Mean nearest-neighbour distance and density of states near the Fermi level across films that contain calcium

We worked through 8 films that contain calcium in SIESTA, computing the mean nearest-neighbour distance and density of states near the Fermi level of each with PBEsol, and the results went into the table below.

```
crystal           crystal structure                     film  mean nearest-neighbour distance (Å)  DOS within 0.2 eV of the Fermi level (states/eV per atom)
Ca2La3(0001)                      –  15 Å, Ca at the surface                               3.6581                                                      2.112
SrCaLa2(11-20)                    –   8 Å, Ca at the surface                               3.6322                                                      1.858
Ba2Ca3(110)                       –  10 Å, Ba at the surface                               3.7563                                                      1.384
CaNi2Si2(100)                I4/mmm                    3.9 Å                               2.3628                                                      0.766
CaCo2As2(101)                     –   7 Å, As at the surface                               2.3846                                                      0.673
CaCo2AsP(101)                     –    7 Å, P at the surface                               2.3277                                                      0.629
CaYAl4Si4(11-20)                  –    8 Å, Y at the surface                               2.5959                                                      0.448
Ca2N(11-20)                    R-3m                    3.6 Å                               2.1794                                                      0.278
```

As a tendency rather than a strict rule, the crystals with the higher densities of states near the Fermi level also had the larger mean nearest-neighbour distances. An exception we marked was CaNi2Si2(100). Its density of states near the Fermi level of 0.766 states/eV per atom was higher than the 0.448 states/eV per atom of CaYAl4Si4(11-20), but its mean nearest-neighbour distance of 2.3628 Å came out smaller than the 2.5959 Å of CaYAl4Si4(11-20). Of all the crystals, Ca2La3(0001) had the highest density of states near the Fermi level, 2.112 states/eV per atom, and Ca2N(11-20) had the lowest density of states near the Fermi level, 0.278 states/eV per atom.